# Films with (110) faces: calculated surface energy, density of states near the Fermi level and work function

We calculated the surface energy, density of states near the Fermi level and work function of 14 films with (110) faces with PBE in VASP. The results are collected in the table below.

| crystal | crystal structure | film | surface energy (J/m²) | DOS within 0.2 eV of the Fermi level (states/eV per atom) | work function (eV) |
|---|---|---|---|---|---|
| MnGaNiAg(110) | P4mm | 6.1 Å | 1.2 | 0.688 | 4.3 |
| ReWB(110) | Fmmm | 6.1 Å | 3.2 | 0.842 | 4.4 |
| TiOs(110) | CsCl type | 13.0 Å | 2.9 | 0.614 | 4.6 |
| Hf5CN4(110) | I4/m | 5.1 Å | 2.1 | 0.280 | 2.7 |
| MnGa(110) | P4/mmm | 5.8 Å | 1.4 | 0.795 | 4.5 |
| AlCoCu(110) | half-Heusler | 9.8 Å | 0.4 | 1.005 | 4.2 |
| TaC(110) | rock salt | 11.1 Å | 3.3 | 0.374 | 4.1 |
| ZrN(110) | rock salt | 4.9 Å | 2.7 | 0.626 | 3.2 |
| MnAlInCu(110) | P4mm | 6.3 Å | 1.0 | 0.626 | 4.4 |
| ZrTiN2(110) | P4/mmm | 8.9 Å | 1.2 | 0.505 | 2.3 |
| AgSe(110) | zinc blende | 8.4 Å | 0.2 | 0.916 | 5.7 |
| ZrS(110) | P4/nmm | 10.2 Å | 0.6 | 0.608 | 3.1 |
| TiTaC2(110) | P4/mmm | 6.6 Å | 1.5 | 0.288 | 3.7 |
| CoNiB(110) | Fmmm | 7.2 Å | 2.5 | 0.991 | 4.7 |

Among these crystals, the density of states near the Fermi level ranges from 0.280 states/eV per atom for Hf5CN4(110) to 1.005 states/eV per atom for AlCoCu(110). When the crystals are compared by work function, those with a larger work function mostly also have a higher density of states near the Fermi level. TiOs(110) and AlCoCu(110) do not follow this tendency. TiOs(110) has the larger work function (4.6 eV against 4.2 eV), but its density of states near the Fermi level is lower (0.614 states/eV per atom against 1.005 states/eV per atom). The 3 crystals that contain carbon have a mean density of states near the Fermi level of 0.314 states/eV per atom. The mean for the other crystals is 0.747 states/eV per atom.